## Table of crystals of the WC type with their Fermi velocity, degree of spin polarisation near the Fermi level, maximum atomic spin moment and lattice parameter a

Each row of the table belongs to one of 6 crystals of the WC type and shows its Fermi velocity, degree of spin polarisation near the Fermi level, maximum atomic spin moment and lattice parameter a, as CP2K calculates them with PBE.

| crystal | mean Fermi velocity (×10⁵ m/s) | degree of spin polarisation (%) | max. spin moment of an atom (μB) | a (Å) |
|---|---|---|---|---|
| FeCo | 2.418 | 75.69 | 2.55 | 2.4994 |
| CoMo | 3.723 | 17.15 | 0.76 | 2.6998 |
| CoPd | 3.324 | 73.33 | 1.98 | 2.7034 |
| AlCo | 4.664 | 29.51 | 0.81 | 2.7307 |
| AuIr | 3.466 | 11.64 | 0.41 | 2.7908 |
| TaCo | 2.766 | 25.80 | 0.86 | 2.8467 |

The Fermi velocity and the maximum atomic spin moment tend to move in opposite directions: a higher Fermi velocity usually comes with a smaller maximum atomic spin moment. AlCo runs against this tendency: its Fermi velocity is higher than that of AuIr (4.664 ×10⁵ m/s against 3.466 ×10⁵ m/s), yet its maximum atomic spin moment is larger (0.81 μB against 0.41 μB). The Fermi velocity ranges from 2.418 ×10⁵ m/s for FeCo to 4.664 ×10⁵ m/s for AlCo.